Crystals that contain titanium, product of resistivity and mean free path, mean nearest-neighbour distance and Drude plasma energy

Table of product of resistivity and mean free path, mean nearest-neighbour distance and Drude plasma energy for 9 crystals that contain titanium. The calculations were done in the unnamed code with r2SCAN.

```
crystal    structure  resistivity × mean free path (×10⁻¹⁶ Ω m²)  mean nearest-neighbour distance (Å)  Drude plasma energy (eV)
TiTaNb2      Heusler                                       4.138                               2.8462                      7.67
TiTaW2          Cmm2                                       6.762                               2.7302                      5.79
TiAl2Ru3       P-3m1                                      10.943                               2.5829                      4.63
TiAl       CsCl type                                       8.961                               2.7471                      4.47
Ti3Ni2Mo      P4/mmm                                       8.648                               2.6197                      4.39
Ti2N       CdI2 type                                       8.705                               2.0894                      3.96
Hf2TiTaN2       Amm2                                      15.337                               2.1323                      3.87
Hf2TiNbN2       Amm2                                      15.485                               2.1314                      3.79
TiMoSi          P3m1                                      15.999                               2.5146                      3.75
```

TiTaNb2 comes out with the largest mean nearest-neighbour distance, 2.8462 Å. The smallest mean nearest-neighbour distance belongs to Ti2N, at 2.0894 Å. There is a general tendency for a higher Drude plasma energy to come with a larger mean nearest-neighbour distance. Compare Ti2N with TiMoSi: Drude plasma energy is 3.96 eV and 3.75 eV, mean nearest-neighbour distance is 2.0894 Å and 2.5146 Å. So Ti2N has the higher Drude plasma energy but the smaller mean nearest-neighbour distance.